In what follows, 11 films with (010) faces are compared by their electron affinity, band gap and ionisation energy, all calculated with PBEsol in GPAW 26.7.0.

```
crystal          crystal structure                    film  electron affinity (eV)  band gap (eV)  ionisation energy (eV)
SrF2(010)                     Pnma                   5.7 Å                   1.244           6.18                    7.42
ZrTiS4(010)                 P2_1/m                   3.7 Å                   4.993           1.36                    6.35
Li2Ga2Se3S(010)                 Cm                   5.9 Å                   4.273           1.53                    5.80
PbSO3(010)                  P2_1/m                   5.3 Å                   2.654           3.22                    5.88
Al6SbAsP4(010)                  Cm                  11.9 Å                   4.547           0.56                    5.11
LaY2ScO6(010)                    –  8 Å, Sc at the surface                   2.057           2.85                    4.91
SrCl2(010)                    Pnnm                   6.6 Å                   2.415           5.08                    7.49
Zn2Cd3S5(010)                   Cm                   4.0 Å                   3.707           2.27                    5.98
ZnSb(010)                     Pbca                   3.8 Å                   3.724           0.93                    4.65
BiSI(010)                     Pnma                   4.2 Å                   4.170           2.28                    6.45
Al4As3P(010)                    Cm                   6.0 Å                   4.542           0.99                    5.53
```

Broadly, the electron affinity and the band gap move in opposite directions, with some exceptions. An exception appears with ZrTiS4(010) and ZnSb(010). Although ZrTiS4(010) has the larger electron affinity (4.993 eV against 3.724 eV), its band gap of 1.36 eV is larger than the 0.93 eV of ZnSb(010).